# Point defects in crystals that contain titanium, calculated distance to the site's neighbours and change in volume per atom

The table lists the distance to the site's neighbours and change in volume per atom of 10 point defects in crystals that contain titanium. All values were calculated with SevenNet-l3i5 in SevenNet 0.13.0.

```
crystal     crystal structure                      defect  mean distance to neighbours (Å)  change in volume (%)
HfTi2SiO8                  Pm                     12.5% F                            2.521                 8.408
Ti5CN4                   R-3m                      20% Zr                            2.249                 5.417
ZrHf2TiO8               P-42m   Y-doped, cell of 24 atoms                            2.367                 3.747
TiSiO4                   Cmmm  Nb-doped, cell of 24 atoms                            2.010                 1.977
Ti10Ga6C                P-31m                       5% Ta                            2.717                 0.562
Ba2HfTiO6               Fm-3m  Zr-doped, cell of 40 atoms                            2.129                 0.439
Ti2CuAg                  P4mm  Nb-doped, cell of 32 atoms                            2.923                 0.435
TiC                 rock salt   W-doped, cell of 32 atoms                            2.177                 0.074
TiMoN2               P6_3/mmc  Mn-doped, cell of 32 atoms                            2.105                -0.519
Ti2Pt2SiGe                R3m   B-doped, cell of 24 atoms                            2.515                -1.535
```

The distance to the site's neighbours spans from 2.010 Å for Nb-doped TiSiO4 to 2.923 Å for Nb-doped Ti2CuAg. The change in volume per atom gives no useful guide to the distance to the site's neighbours for these crystals. Zr-doped Ba2HfTiO6 and Nb-doped Ti2CuAg nearly match in change in volume per atom (0.439 %, 0.435 %). In distance to the site's neighbours they are well apart (2.129 Å, 2.923 Å).